The following table holds the density of states near the Fermi level and maximum atomic spin moment of 9 films that contain germanium. Each value was obtained from a PBEsol calculation in FLEUR.

| crystal | crystal structure | film | DOS within 0.2 eV of the Fermi level (states/eV per atom) | max. spin moment of an atom (μB) |
|---|---|---|---|---|
| Mn2AlInGe2(001) | – | 12 Å, In at the surface | 0.5 | 1.83 |
| MnAlGe(001) | – | 12 Å, Al at the surface | 0.5 | 1.98 |
| Fe3Ge(111) | Cu3Au type | 8.3 Å | 0.7 | 2.30 |
| MnCo2Ge(110) | Heusler | 8.0 Å | 0.7 | 3.27 |
| Fe5Si2Ge3(10-10) | – | 7 Å, Si at the surface | 0.8 | 2.19 |
| FeGe(10-10) | – | 7 Å, Ge at the surface | 0.8 | 2.11 |
| Fe5Ge3Pb2(10-10) | – | 7 Å, Pb at the surface | 0.9 | 2.13 |
| Fe5Ge3Sn2(10-10) | – | 7 Å, Sn at the surface | 0.9 | 2.11 |
| GaNi6Ge(111) | – | 8 Å, Ge at the surface | 1.1 | 0.25 |

Among these crystals, MnCo2Ge(110) reaches the largest maximum atomic spin moment. The crystal with the smallest maximum atomic spin moment is GaNi6Ge(111). In these data, the maximum atomic spin moment and the density of states near the Fermi level appear unrelated.